# Results for crystals of two elements: bulk modulus, Debye temperature and Poisson's ratio

Scope: 11 crystals of two elements. Quantities: bulk modulus, Debye temperature and Poisson's ratio. Method: PET-OMat-S, run in UPET 0.3.1.

```
crystal    structure  bulk modulus (GPa)  elastic Debye temperature (K)  Poisson's ratio
GePb     zinc blende                  32                          182.6            0.222
InAs            Pmmn                  59                          270.2            0.242
Si5Ge7            Cm                  70                          415.5            0.206
AlCu8         I4/mmm                 137                          358.2            0.339
NiGe       NiAs type                 138                          267.5            0.404
VCu3          P4/mmm                 153                          350.4            0.359
FeNi2          P-6m2                 164                          446.5            0.295
Ta3Si5          Pmmm                 165                          426.3            0.260
HfCo2    cubic Laves                 169                          340.6            0.313
Co7Ni          Fm-3m                 170                          491.3            0.260
AlMo3          Pm-3n                 211                          450.5            0.301
```

- The bulk modulus ranges from 32 GPa for GePb to 211 GPa for AlMo3.
- Sorting by Debye temperature shows a tendency: a higher Debye temperature is usually paired with a higher bulk modulus.
- Compare Si5Ge7 and HfCo2. The Debye temperature is 415.5 K for Si5Ge7 and 340.6 K for HfCo2, and the bulk modulus is 70 GPa for Si5Ge7 and 169 GPa for HfCo2. The crystal with the higher Debye temperature thus has the lower bulk modulus, against the tendency.
- Averaged over the 3 crystals that contain germanium, the bulk modulus is 80 GPa. Over the remaining crystals it is 154 GPa.